Notes on band gaps in crystals that contain magnesium

Table of band gaps, calculated with optB88-vdW in SIESTA 5.4.2, covering 17 crystals that contain magnesium. Before these runs the structures were relaxed with a different method, r2SCAN. Mean atomic masses were taken from the formulae and are not outputs of the runs.

| crystal | structure | mean atomic mass (u) | band gap (eV) |
|---|---|---|---|
| Mg3Al5 | P2/m | 26.0 | 0.000 |
| Mg2AuN | R3m | 64.9 | 0.000 |
| YMgAg | P-62m | 73.7 | 0.000 |
| MgGaIn2 | I-4m2 | 80.9 | 0.000 |
| MgCdHg2SeS3 | Pm | 89.1 | 0.458 |
| MgMoN2 | P6_3/mmc | 37.1 | 0.764 |
| Mg2Cd2HgTeSe4 | C2 | 91.8 | 1.046 |
| Mg2CdHgSeS3 | Amm2 | 67.1 | 1.367 |
| Mg2Zn2SeS3 | P3m1 | 44.3 | 2.054 |
| Mg2GaIn3O8 | R-3m | 42.2 | 2.057 |
| Mg3CdSeS3 | Amm2 | 45.1 | 2.130 |
| MgZrO3 | P4mm | 32.7 | 2.439 |
| MgZnO2 | R-3m | 30.4 | 2.800 |
| MgTi2O5 | Cmcm | 25.0 | 2.825 |
| MgZnO2 | Fd-3m | 30.4 | 2.895 |
| MgTiO3 | P4mm | 24.0 | 2.934 |
| MgAl2O4 | spinel | 20.3 | 5.528 |

The 7 crystals that contain oxygen have a mean band gap of 3.068 eV, the others one of 0.782 eV. Where the mean atomic mass is higher, the band gap tends to be smaller. Compare Mg3CdSeS3 with Mg3Al5: Mg3CdSeS3 has the higher mean atomic mass (45.1 u against 26.0 u) but the larger band gap (2.130 eV against 0.000 eV).

Calculations of this kind say nothing about whether each crystal can actually be made, and some of them are known only on paper.